**Mean nearest-neighbour distance, minimum direct gap, maximum zone-centre phonon frequency without LO shift and density of crystals of three elements**

Using CP2K with LDA, we computed the mean nearest-neighbour distance, minimum direct gap, maximum zone-centre phonon frequency without LO shift and density of 13 crystals of three elements. The table gives the values.

<table>
<tr><th>crystal</th><th>mean nearest-neighbour distance (Å)</th><th>minimum direct gap (eV)</th><th>max. phonon at Γ, no LO shift (cm⁻¹)</th><th>density (g/cm³)</th></tr>
<tr><td>GaAl3N4 (P-43m)</td><td>1.88</td><td>3.4</td><td>716.5</td><td>4.1</td></tr>
<tr><td>GaAgO2 (R-3m)</td><td>2.01</td><td>1.9</td><td>675.0</td><td>7.4</td></tr>
<tr><td>YGaN2 (P3m1)</td><td>2.01</td><td>1.2</td><td>646.6</td><td>5.4</td></tr>
<tr><td>CdSnO2 (P4mm)</td><td>2.18</td><td>1.0</td><td>488.3</td><td>6.7</td></tr>
<tr><td>AlGaS3 (R32)</td><td>2.36</td><td>1.6</td><td>404.2</td><td>3.7</td></tr>
<tr><td>RbYS2 (R-3m)</td><td>2.84</td><td>2.7</td><td>279.2</td><td>3.9</td></tr>
<tr><td>RbLaS2 (R-3m)</td><td>2.98</td><td>2.4</td><td>246.5</td><td>4.1</td></tr>
<tr><td>Zn4Te3Se (P4mm)</td><td>2.61</td><td>0.6</td><td>237.0</td><td>6.0</td></tr>
<tr><td>KInSe2 (I4/mcm)</td><td>2.80</td><td>1.7</td><td>236.8</td><td>4.9</td></tr>
<tr><td>ZnCdTe2 (P3m1)</td><td>2.66</td><td>0.8</td><td>182.0</td><td>5.9</td></tr>
<tr><td>HgPbTe2 (P3m1)</td><td>2.86</td><td>0.6</td><td>141.6</td><td>7.2</td></tr>
<tr><td>Pb2TeSe (R-3m)</td><td>3.06</td><td>0.3</td><td>126.7</td><td>8.7</td></tr>
<tr><td>Tl3I2Br (P4/mmm)</td><td>3.46</td><td>1.5</td><td>103.8</td><td>8.1</td></tr>
</table>

GaAl3N4 came out with the highest maximum zone-centre phonon frequency without LO shift, 716.5 cm⁻¹, while Tl3I2Br had the lowest maximum zone-centre phonon frequency without LO shift, 103.8 cm⁻¹. In most cases, the crystals with the larger mean nearest-neighbour distance showed the lower maximum zone-centre phonon frequency without LO shift. The trend did not hold for RbLaS2 and ZnCdTe2: RbLaS2 had the larger mean nearest-neighbour distance (2.98 Å, against 2.66 Å for ZnCdTe2), but its maximum zone-centre phonon frequency without LO shift, 246.5 cm⁻¹, was higher than that of ZnCdTe2, 182.0 cm⁻¹. We split the table into the 4 crystals that contain gallium and the rest. Their mean maximum zone-centre phonon frequencies without LO shift were 610.6 cm⁻¹ and 226.9 cm⁻¹.